### Table of computed density of states near the Fermi level, Fermi velocity and net spin moment per atom for crystals of space group P3m1

The following table presents the density of states near the Fermi level, Fermi velocity and net spin moment per atom of 11 crystals of space group P3m1, as calculated with WC using FLEUR. The atomic positions and cell shapes were taken from earlier relaxations carried out with PBEsol.

\begin{tabular}{lrrr}
\hline
crystal & DOS within 0.2 eV of the Fermi level (states/eV per atom) & mean Fermi velocity (×10⁵ m/s) & net moment per atom (μB) \\
\hline
CoCuAgBi & 0.81 & 2.5 & 0.2 \\
NiAg & 1.11 & 2.5 & 0.3 \\
FeCoPt & 1.19 & 2.7 & 1.5 \\
Cr2SeS & 0.59 & 3.1 & 2.0 \\
CrFeAsP & 0.62 & 3.2 & 0.6 \\
CoNiPt2 & 1.16 & 3.2 & 0.8 \\
MnMoAsP & 0.59 & 3.3 & 0.4 \\
AlCoPt & 0.82 & 3.3 & 0.2 \\
MnWAsP & 0.57 & 3.5 & 0.5 \\
CoIr & 1.07 & 3.5 & 0.8 \\
CoAg & 0.57 & 4.7 & 0.8 \\
\hline
\end{tabular}

In the present set, the Fermi velocity offers no clear indication of the net spin moment per atom.